Table of density and lattice parameter a for crystals of the CsCl type

In the following table, 8 crystals of the CsCl type are compared by their density and lattice parameter a, as calculated with rSCAN in GPAW 26.7.0. Unlike the other columns, the mean atomic mass is derived from the formula rather than from the calculations.

```
crystal  density (g/cm³)  mean atomic mass (u)  a (Å)
MgO                  3.7                 20.15  2.623
LiAg                 6.1                 57.41  3.151
AlPd                 7.8                 66.70  3.055
ScRu                 7.4                 73.01  3.193
CuPd                10.6                 84.98  2.985
GaPd                10.1                 88.07  3.073
InPd                10.5                110.62  3.268
LaAg                 7.4                123.39  3.816
```

As a rule, though with some exceptions, the mean atomic mass is higher for crystals whose lattice parameter a is larger. Compared with CuPd, LiAg has a larger lattice parameter a (3.151 Å versus 2.985 Å) but a lower mean atomic mass (57.41 u versus 84.98 u), contrary to the general pattern.